Using LAMMPS 22 Jul 2025 at the MEAM level, we calculated the mean nearest-neighbour distance and surface energy of 10 films with (0001) faces. The table summarizes the results.

```
crystal,crystal structure,film,mean nearest-neighbour distance (Å),surface energy (J/m²)
Rh(0001),hcp,6.5 Å,2.682,2.53
Ti(0001),hcp,20.9 Å,2.898,2.14
Co(0001),hcp,8.0 Å,2.451,2.10
TiPd3(0001),P6_3/mmc,4.5 Å,2.734,2.02
Ni(0001),hcp,10.0 Å,2.473,1.55
Pd(0001),P6_3/mmc,11.3 Å,2.740,1.40
Ag(0001),hcp,9.4 Å,2.838,0.82
LiMg2(0001),P6_3/mmc,22.7 Å,3.010,0.72
Li(0001),hcp,10.0 Å,3.016,0.37
Pb(0001),hcp,17.9 Å,3.443,0.35
```

Pb(0001) has the largest mean nearest-neighbour distance in the table at 3.443 Å, while Co(0001) has the smallest at 2.451 Å. A higher surface energy mostly goes with a smaller mean nearest-neighbour distance. Compared with Ni(0001), Ti(0001) has a higher surface energy, 2.14 J/m² against 1.55 J/m², and nevertheless a larger mean nearest-neighbour distance, 2.898 Å against 2.473 Å.